**The density of states near the Fermi level, change in volume per atom and distance to the site's neighbours of point defects in crystals that contain copper**

We computed the density of states near the Fermi level, change in volume per atom and distance to the site's neighbours of 12 point defects in crystals that contain copper at the HSE06 level in the unnamed code, and the table gathers the values.

| crystal | crystal structure | defect | DOS within 0.4 eV of the Fermi level (states/eV per atom) | change in volume (%) | mean distance to neighbours (Å) |
|---|---|---|---|---|---|
| Cu3AsS4 | I-42m | Sb-doped, cell of 32 atoms | 0.08 | 2.1 | 2.55 |
| Cu2GeSe3 | Imm2 | P-doped, cell of 30 atoms | 0.12 | -1.1 | 2.24 |
| SrCuO2 | P4/mmm | Ga-doped, cell of 32 atoms | 0.13 | 0.9 | 1.91 |
| AlCu | C2/m | Cd-doped, cell of 30 atoms | 0.16 | 1.4 | 2.81 |
| CuPd | CsCl type | Sn-doped, cell of 32 atoms | 0.22 | 1.5 | 2.63 |
| Cu3Sn | P6_3/mmc | Ni-doped, cell of 24 atoms | 0.23 | -0.8 | 2.70 |
| Cu3Au | Cu3Au type | In-doped, cell of 32 atoms | 0.24 | 0.8 | 2.70 |
| Cu3BiSe4 | I-42m | Sn-doped, cell of 32 atoms | 0.28 | -1.0 | 2.56 |
| CuPd2Sn | P4/mmm | 25% Pb | 0.31 | 1.4 | 2.84 |
| Cu | fcc | Ta-doped, cell of 27 atoms | 0.35 | 2.4 | 2.62 |
| Ti2Cu | I4/mmm | 11.1% Ni | 0.38 | -0.7 | 2.76 |
| ScInCu | P6_3/mmc | Y-doped, cell of 36 atoms | 0.51 | 1.3 | 3.17 |

Looking at the density of states near the Fermi level, the largest value belongs to Y-doped ScInCu (0.51 states/eV per atom) and the smallest to Sb-doped Cu3AsS4 (0.08 states/eV per atom). Crystals with a higher density of states near the Fermi level tend to have a larger distance to the site's neighbours as well, though not necessarily without exceptions. Compare Ta-doped Cu and Cd-doped AlCu. Ta-doped Cu has the higher density of states near the Fermi level, 0.35 states/eV per atom against 0.16 states/eV per atom, yet the distance to the site's neighbours of Ta-doped Cu, at 2.62 Å, is smaller than the 2.81 Å of Cd-doped AlCu.